# Results for crystals that contain tungsten: volume per atom, density and formation energy

For 10 crystals that contain tungsten, the volume per atom, density and formation energy were calculated with PET-OMat-S using UPET, and the results are collected in the table below. Note the mean atomic mass column: it comes straight from the formula rather than from the calculations.

| crystal | structure | mean atomic mass (u) | volume per atom (Å³) | density (g/cm³) | formation energy (eV/atom) |
|---|---|---|---|---|---|
| TiAl5WMo | P4/mmm | 57.82 | 15.608 | 6.15 | -0.1697 |
| Zn5CdW2N8 | P1 | 57.44 | 13.093 | 7.29 | -0.2419 |
| WMoSi4 | P4/mmm | 65.36 | 13.630 | 7.96 | -0.4102 |
| CrWP2 | P3m1 | 74.45 | 13.552 | 9.12 | -0.4392 |
| Nb2CrWN2 | P4mm | 74.94 | 12.047 | 10.33 | -0.6831 |
| TiW3N4 | P3m1 | 81.93 | 11.985 | 11.35 | -0.4376 |
| W3Mo5N8 | Cm | 71.46 | 10.179 | 11.66 | -0.4178 |
| Ta2NbWMo2 | Cmm2 | 138.42 | 16.967 | 13.55 | -0.0710 |
| TiAlW4 | Cmme | 135.03 | 15.997 | 14.02 | -0.0132 |
| TaW2N3 | I4/mmm | 98.44 | 10.915 | 14.98 | -0.3371 |

- TaW2N3 has the highest density in the table, at 14.98 g/cm³, whereas the lowest density belongs to TiAl5WMo, at 6.15 g/cm³.
- There is a general tendency for the density to rise with the mean atomic mass: a higher mean atomic mass mostly goes with a higher density.
- Nb2CrWN2 and W3Mo5N8 go against this tendency. The mean atomic mass is higher for Nb2CrWN2 (74.94 u) than for W3Mo5N8 (71.46 u), whereas the density of Nb2CrWN2, 10.33 g/cm³, is lower than that of W3Mo5N8, 11.66 g/cm³.
- Although the atoms of Nb2CrWN2 are heavier, it is the less dense of the two because they take up more room: a volume per atom of 12.047 Å³ against 10.179 Å³ for W3Mo5N8. Since density is the mean atomic mass divided by the volume per atom, this accounts for the difference.
- Another pair that breaks the pattern is Ta2NbWMo2 and TaW2N3. Although Ta2NbWMo2 has the higher mean atomic mass, at 138.42 u compared with 98.44 u, its density of 13.55 g/cm³ is lower than that of TaW2N3, which is 14.98 g/cm³.
- Density is the mean atomic mass divided by the volume per atom. For Ta2NbWMo2 the mean atomic mass is higher than for TaW2N3, but the volume per atom is larger as well (16.967 Å³ against 10.915 Å³), and this is enough to make Ta2NbWMo2 the less dense of the two.